This table covers mean nearest-neighbour distance and formation energy for 14 crystals that contain platinum. The numbers come from calculations. They were run in VASP 6.6.1 with r2SCAN.

```json
[
  {"crystal": "Ag4Pt", "structure": "Im-3m", "mean nearest-neighbour distance (Å)": 2.62, "formation energy (eV/atom)": 0.404},
  {"crystal": "PdPtW6", "structure": "P4/mmm", "mean nearest-neighbour distance (Å)": 2.79, "formation energy (eV/atom)": 0.140},
  {"crystal": "CoPdPtW", "structure": "Pmmm", "mean nearest-neighbour distance (Å)": 2.69, "formation energy (eV/atom)": 0.116},
  {"crystal": "Pt3Ru5", "structure": "P-6m2", "mean nearest-neighbour distance (Å)": 2.65, "formation energy (eV/atom)": 0.010},
  {"crystal": "NiCu6Pt", "structure": "P-6m2", "mean nearest-neighbour distance (Å)": 2.54, "formation energy (eV/atom)": -0.039},
  {"crystal": "Pt2WMo5", "structure": "P-4m2", "mean nearest-neighbour distance (Å)": 2.57, "formation energy (eV/atom)": -0.090},
  {"crystal": "Pd7PtMo4", "structure": "C2", "mean nearest-neighbour distance (Å)": 2.73, "formation energy (eV/atom)": -0.134},
  {"crystal": "PtSnS4", "structure": "P2/m", "mean nearest-neighbour distance (Å)": 2.42, "formation energy (eV/atom)": -0.244},
  {"crystal": "NiPdPtSi6", "structure": "Imm2", "mean nearest-neighbour distance (Å)": 2.38, "formation energy (eV/atom)": -0.292},
  {"crystal": "Co2Pt3Si10", "structure": "I4/mmm", "mean nearest-neighbour distance (Å)": 2.37, "formation energy (eV/atom)": -0.442},
  {"crystal": "Pt6SiGeSn", "structure": "P-6", "mean nearest-neighbour distance (Å)": 2.52, "formation energy (eV/atom)": -0.448},
  {"crystal": "V2NiPt5Si8", "structure": "Pm", "mean nearest-neighbour distance (Å)": 2.40, "formation energy (eV/atom)": -0.561},
  {"crystal": "CoPd3Pt4Si8", "structure": "Pm", "mean nearest-neighbour distance (Å)": 2.38, "formation energy (eV/atom)": -0.588},
  {"crystal": "HfPt2SnS8", "structure": "C2/c", "mean nearest-neighbour distance (Å)": 2.43, "formation energy (eV/atom)": -0.764}
]
```

Among these crystals, PdPtW6 has the largest mean nearest-neighbour distance. Co2Pt3Si10 has the smallest one. There is a trend here. Where the mean nearest-neighbour distance is larger, the formation energy is mostly higher as well. Not every pair fits. HfPt2SnS8 has the larger mean nearest-neighbour distance, 2.43 Å compared with 2.37 Å for Co2Pt3Si10. Its formation energy, −0.764 eV/atom, is lower than the −0.442 eV/atom of Co2Pt3Si10. Pd7PtMo4 and Ag4Pt break the tendency too. Pd7PtMo4 has the larger mean nearest-neighbour distance, with 2.73 Å against 2.62 Å. Yet its formation energy is lower. It is −0.134 eV/atom, against 0.404 eV/atom for Ag4Pt. A similar mean nearest-neighbour distance does not mean a similar formation energy. PtSnS4 has 2.42 Å and HfPt2SnS8 has 2.43 Å. Yet their formation energy values are −0.244 eV/atom and −0.764 eV/atom. Some crystals in this list exist only on paper. Whether the others can all be made is not shown by these calculations.